The table lists the densities of states near the Fermi level of 11 crystals that contain germanium, as calculated with PBEsol+SOC in VASP 6.6.1. Prior to these calculations, the structures had been relaxed with r2SCAN. The mean atomic mass is not a calculated result but follows from the formula.

```
crystal	structure	DOS within 0.2 eV of the Fermi level (states/eV per atom)	mean atomic mass (u)
GeSn3Pb4	P2	0.14	157.19
Ge3Pb	P3m1	0.18	106.27
NbGe2	P6_222	0.41	79.39
TiCoGe	P-62m	0.83	59.81
Ge4Sn	I-4m2	0.06	81.85
Os3Ge	P6_3/mmc	1.13	160.83
Ni2Ru2SiGe	P4mm	1.13	70.04
HfWSiGe	P2_1/m	0.44	115.76
SiGe3Sn2	P3m1	0.06	80.57
Ni2Pt2SiGe	P4mm	0.14	101.38
GeSn	Amm2	0.39	95.67
```

For the 4 crystals that contain tin, the density of states near the Fermi level averages 0.16 states/eV per atom. The remaining crystals average 0.61 states/eV per atom. For these crystals, the density of states near the Fermi level shows no clear dependence on the mean atomic mass.